Volume per atom and density across crystals of space group R-3m that contain nitrogen

For 12 crystals of space group R-3m that contain nitrogen I calculated the volume per atom and density with PET-OMat-S+D3(BJ), using UPET 0.3.1, and collected the results in the table below. Unlike the other columns, the mean atomic mass is simply worked out from the formula.

```
crystal  volume per atom (Å³)  mean atomic mass (u)  density (g/cm³)
Sr2IN                  26.395                  79.0              5.0
Ca2IN                  22.151                  55.3              4.1
ZrBrN                  18.586                  61.7              5.5
In3NO3                 13.985                  58.1              6.9
NaSbN2                 12.362                  43.2              5.8
NaTaN2                 11.762                  58.0              8.2
Sc3InN4                11.592                  38.2              5.5
GaInN2                 11.131                  53.1              7.9
Sc3GaN4                10.807                  32.6              5.0
Ga3NO3                 10.506                  38.7              6.1
ScGaN2                 10.391                  35.7              5.7
Al3NO3                  9.163                  20.4              3.7
```

In this set, Sr2IN has the largest volume per atom, 26.395 Å³, and Al3NO3 the smallest, 9.163 Å³. On the whole, volume per atom and mean atomic mass rise together here. Where the volume per atom is larger, the mean atomic mass is usually higher as well. Compare Ca2IN with In3NO3. Although Ca2IN has the larger volume per atom, 22.151 Å³ against 13.985 Å³, its mean atomic mass of 55.3 u is lower than that of In3NO3, 58.1 u. If you take the 4 entries that contain gallium, their volume per atom averages 10.709 Å³. For the others the average is 15.749 Å³. The series Al3NO3 9.163 Å³, Ga3NO3 10.506 Å³, In3NO3 13.985 Å³ swaps a single element for the next one down its group, and the volume per atom increases every time.